Volume per atom and density of states near the Fermi level of crystals that contain nickel: calculated values

I ran PBE calculations in the unnamed plane-wave code for 13 crystals that contain nickel, and the table gives their volume per atom and density of states near the Fermi level.

| crystal | volume per atom (Å³) | DOS within 0.2 eV of the Fermi level (states/eV per atom) |
|---|---|---|
| Ni2B (I4/mcm) | 8.80 | 0.633 |
| FeCo2Ni4 (R-3m) | 11.01 | 1.118 |
| FeNi3 (R-3m) | 11.10 | 1.215 |
| MgNi3C (Pm-3m) | 11.14 | 0.887 |
| FeNi (R-3m) | 11.33 | 0.904 |
| Fe3Co2Ni (P4/mmm) | 11.56 | 1.057 |
| Co2NiMo (Pmm2) | 11.93 | 1.184 |
| Ni3Pd (P4/mmm) | 12.11 | 1.716 |
| Co3Ni2Pd2 (R3m) | 12.38 | 1.310 |
| Zn2NiCu (Pmmm) | 12.55 | 0.411 |
| Ni3Sn (R-3m) | 14.30 | 1.365 |
| TiAl2Ni (Pmc2_1) | 14.50 | 0.797 |
| Ni2AgAu (C2/m) | 14.53 | 1.173 |

The volume per atom is largest for Ni2AgAu (14.53 Å³) and smallest for Ni2B (8.80 Å³). In this table, the volume per atom and the density of states near the Fermi level show no clear relation. Co3Ni2Pd2 and Zn2NiCu have nearly the same volume per atom (12.38 Å³ and 12.55 Å³) but clearly different values of the density of states near the Fermi level (1.310 states/eV per atom and 0.411 states/eV per atom).